The values in the following table, the density of states near the Fermi level, net spin moment per atom and degree of spin polarisation near the Fermi level of 11 crystals that contain iron, were obtained from WC calculations in Quantum ESPRESSO.

| crystal | structure | DOS within 0.2 eV of the Fermi level (states/eV per atom) | net moment per atom (μB) | degree of spin polarisation (%) |
|---|---|---|---|---|
| AlFe3 | Cu3Au type | 0.53 | 1.71 | 28 |
| FeNi | P4/mmm | 0.62 | 1.60 | 38 |
| ScFe3B2 | P6/mmm | 0.79 | 0.53 | 45 |
| TaFePb2O6 | P4/mmm | 0.28 | 0.40 | 50 |
| FeN | rock salt | 1.23 | 0.90 | 53 |
| FeNi2 | CdI2 type | 0.86 | 1.27 | 58 |
| FeCo3 | Cu3Au type | 1.01 | 1.84 | 66 |
| AlFe | CsCl type | 1.06 | 0.35 | 75 |
| FeRh | CsCl type | 0.95 | 2.12 | 78 |
| AlFe2Mo | Heusler | 0.94 | 0.20 | 81 |
| CrAlFe2 | Heusler | 1.06 | 0.24 | 82 |

The density of states near the Fermi level and the degree of spin polarisation near the Fermi level largely go together: a higher density of states near the Fermi level usually comes with a higher degree of spin polarisation near the Fermi level. Not every pair fits, however. Compared with AlFe2Mo, FeN has the higher density of states near the Fermi level, 1.23 states/eV per atom against 0.94 states/eV per atom, and still its degree of spin polarisation near the Fermi level of 53 % is lower than the 81 % of AlFe2Mo. Among these crystals, TaFePb2O6 has the lowest density of states near the Fermi level, 0.28 states/eV per atom, and FeN the highest, 1.23 states/eV per atom.